### Calculated Poisson's ratio, degree of spin polarisation near the Fermi level and shear modulus for crystals of space group Fm-3m

VASP calculations at the PBEsol level gave the Poisson's ratio, degree of spin polarisation near the Fermi level and shear modulus of the 8 crystals of space group Fm-3m listed here.

| crystal | Poisson's ratio | degree of spin polarisation (%) | shear modulus (GPa) |
|---|---|---|---|
| Ti3Ga | 0.3649 | 1.34 | 36.25 |
| Ni7Sb | 0.3328 | 52.46 | 78.00 |
| FeNi6Pt | 0.3049 | 68.24 | 103.24 |
| Ni7Cu | 0.3071 | 73.24 | 96.38 |
| Ba2CeRuO6 | 0.3183 | 90.00 | 63.69 |
| Ba2CoWO6 | 0.3139 | 99.93 | 63.36 |
| Cs2MoCl6 | 0.2950 | 100.00 | 5.62 |
| Sr2HfFeO6 | 0.2582 | 100.00 | 108.17 |

Mean degree of spin polarisation near the Fermi level: 96.64 % for the 3 crystals that contain oxygen, 59.06 % for the rest. As a rule, a higher Poisson's ratio goes with a lower degree of spin polarisation near the Fermi level in this table. Ba2CeRuO6 runs against this: its Poisson's ratio is higher than that of FeNi6Pt (0.3183 against 0.3049), but its degree of spin polarisation near the Fermi level is higher (90.00 % against 68.24 %).